**Mean nearest-neighbour distance and density of crystals of space group C2/m**

For 10 crystals of space group C2/m we calculated the mean nearest-neighbour distance and density with PET-OMat-S, using UPET, and collected the results in the table below. Unlike the other columns, the mean atomic mass does not come from the calculations but from the formula of each crystal.

```
crystal    mean nearest-neighbour distance (Å)  density (g/cm³)  mean atomic mass (u)
In2Ge2O7                                1.8387             5.45                    44
VO2                                     1.8411             3.82                    28
LuScMn4O8                               2.0127             5.35                    41
Ta4NbCrC4                               2.1553            12.18                    92
W5Mo3N8                                 2.1736            13.42                    82
SnO                                     2.2195             5.99                    67
ZrHf6N7                                 2.2538            12.75                    90
Co3IrSi8                                2.3339             6.03                    49
CoAgAu2                                 2.7319            14.16                   140
Sb2Te2S                                 2.8469             5.37                   106
```

As a rule, the mean nearest-neighbour distance is larger where the mean atomic mass is higher. This is a tendency, not a strict law. Ta4NbCrC4 and Co3IrSi8 are an example where the tendency fails: the mean atomic mass of Ta4NbCrC4 is higher (92 u against 49 u), and still its mean nearest-neighbour distance, 2.1553 Å, is smaller than the 2.3339 Å found for Co3IrSi8. The mean nearest-neighbour distance ranges from 1.8387 Å for In2Ge2O7 to 2.8469 Å for Sb2Te2S.